Table of distance to the site's neighbours and change in volume per atom for point defects in crystals that contain phosphorus

The following distance to the site's neighbours and change in volume per atom of 9 point defects in crystals that contain phosphorus were calculated with UPET at the PET-MAD-S 1.6 level.

```
crystal,crystal structure,defect,mean distance to neighbours (Å),change in volume (%)
AlIn4P5,I-4,"Te-doped, cell of 30 atoms",2.846,2.2
AlGaSbP,P3m1,"Pb-doped, cell of 36 atoms",2.761,1.9
Hg2SiGeP4,I-4,"Te-doped, cell of 40 atoms",2.758,2.1
CaCuP,P6_3/mmc,"Pb-doped, cell of 24 atoms",2.641,5.8
AlP,wurtzite,12.5% Te,2.631,4.4
MoP,WC type,"Nb-doped, +1.2% biaxial strain in the (0001) plane, cell of 36 atoms",2.484,0.4
Al5Ga3AsP7,R3m,"Zn-doped, cell of 48 atoms",2.370,0.0
Al2GaP3,Imm2,"Ge-doped, −2% biaxial strain in the (100) plane, cell of 30 atoms",2.330,0.0
CdSiP2,I-42d,25% B,2.016,-5.1
```

The distance to the site's neighbours tends to follow the change in volume per atom: a larger change in volume per atom usually comes with a larger distance to the site's neighbours. AlP with 12.5% Te and Pb-doped AlGaSbP go against this tendency: AlP with 12.5% Te has the larger change in volume per atom (4.4 % against 1.9 %), yet its distance to the site's neighbours is smaller (2.631 Å against 2.761 Å). Te-doped AlIn4P5 has the largest distance to the site's neighbours in the table (2.846 Å), and CdSiP2 with 25% B has the smallest distance to the site's neighbours (2.016 Å).